For 15 crystals of four elements we have calculated the net spin moment per atom and band gap on the k-point mesh with r2SCAN, using VASP, and the results are collected in the following table. All crystal structures were first relaxed with a different method, namely PBE+U, and then used in these calculations. Zero stands for any gap under 0.1 eV. One column stands apart: the mean atomic mass is fixed by the formula and is not a result of the calculations.

| crystal | structure | mean atomic mass (u) | net moment per atom (μB) | gap on the k-point mesh (eV) |
|---|---|---|---|---|
| K2CaFeF7 | Imma | 27.92 | 0.46 | 2.81 |
| CsInNiF6 | Imma | 46.71 | 0.00 | 2.71 |
| CsKCo2F8 | P4/nmm | 36.82 | 0.00 | 1.28 |
| RbNiPbF7 | Cmcm | 48.43 | 0.00 | 1.11 |
| Ba4TaMnO8 | Cmmm | 65.23 | 0.00 | 0.98 |
| Ba4Sc2Ni2O9 | Fmmm | 52.98 | 0.00 | 0.77 |
| Rb2Co2Bi2O7 | C2/m | 62.98 | 0.00 | 0.40 |
| Ni3SnTeO8 | Fdd2 | 42.34 | 0.15 | 0.38 |
| NaTi6Mn2O13 | R-3 | 28.55 | 0.59 | 0.31 |
| V8MnHg3O16 | Pm | 47.15 | 0.25 | 0.23 |
| KYMnO4 | Pbcm | 35.28 | 0.43 | 0.15 |
| Mn7Cd4CoO16 | P-4m2 | 41.04 | 1.07 | 0.00 |
| Sr2CaMn4O8 | Cmmm | 37.54 | 1.14 | 0.00 |
| Co3Sb4O6F6 | I-43m | 45.99 | 0.16 | 0.00 |
| Mn2CoReO6 | P-1 | 45.10 | 0.20 | 0.00 |

A larger net spin moment per atom mostly goes together with a lower mean atomic mass in this table, although some crystals depart from this. Exceptions exist, and V8MnHg3O16 and CsKCo2F8 provide one. Although V8MnHg3O16 has the larger net spin moment per atom of the two, 0.25 μB against 0.00 μB, its mean atomic mass of 47.15 u is higher than that of CsKCo2F8, 36.82 u. Among the 7 crystals that contain manganese, the mean net spin moment per atom is 0.53 μB. The remaining crystals have a mean of 0.10 μB.